## Crystals of space group P-3m1 that contain oxygen: band gap, refractive index and minimum optical phonon frequency

The table lists the band gap, refractive index and minimum optical phonon frequency of 16 crystals of space group P-3m1 that contain oxygen, calculated with PBEsol in VASP 6.6.1.

| crystal | band gap (eV) | long-wavelength refractive index | min. optical phonon at Γ (cm⁻¹) |
|---|---|---|---|
| KAlMo2O8 | 3.944 | 1.761 | 39 |
| Ca3ZrTi2O9 | 2.258 | 2.348 | -192 |
| CsAlMo2O8 | 3.946 | 1.724 | 15 |
| Th2ZrO6 | 3.910 | 2.294 | -70 |
| CsAu3O2 | 1.674 | 2.263 | 29 |
| Ce2SnO6 | 1.546 | 2.756 | 98 |
| As2O3 | 0.748 | 3.342 | -221 |
| ZrTi2O6 | 1.542 | 2.892 | -124 |
| CsInMo2O8 | 4.162 | 1.724 | 18 |
| Y2CN2O2 | 3.899 | 2.031 | 120 |
| Ce2ZrO6 | 1.852 | 2.698 | 77 |
| K3NaCr2O8 | 2.954 | 1.688 | 18 |
| K2BaMgP2O8 | 5.413 | 1.711 | 54 |
| ScAl2GaO6 | 3.373 | 1.992 | 114 |
| Na2AlGaO4 | 1.348 | 1.948 | -152 |
| Ca2MgO3 | 3.917 | 1.936 | 164 |

On the whole, the refractive index falls as the band gap rises. Ca3ZrTi2O9 and Na2AlGaO4 run against this: Ca3ZrTi2O9 has the larger band gap (2.258 eV against 1.348 eV), yet its refractive index is higher, 2.348 against 1.948. Another exception is KAlMo2O8. Although it has a larger band gap than K3NaCr2O8 (3.944 eV compared with 2.954 eV), its refractive index of 1.761 is higher than the 1.688 found for K3NaCr2O8. Of all the entries, K2BaMgP2O8 has the largest band gap, at 5.413 eV. The smallest band gap, 0.748 eV, is found for As2O3. Measured band gaps are usually larger than those calculated with PBEsol. The table gives phonon frequencies. Imaginary frequencies appear as negative values and show that the structure is not stable in this form.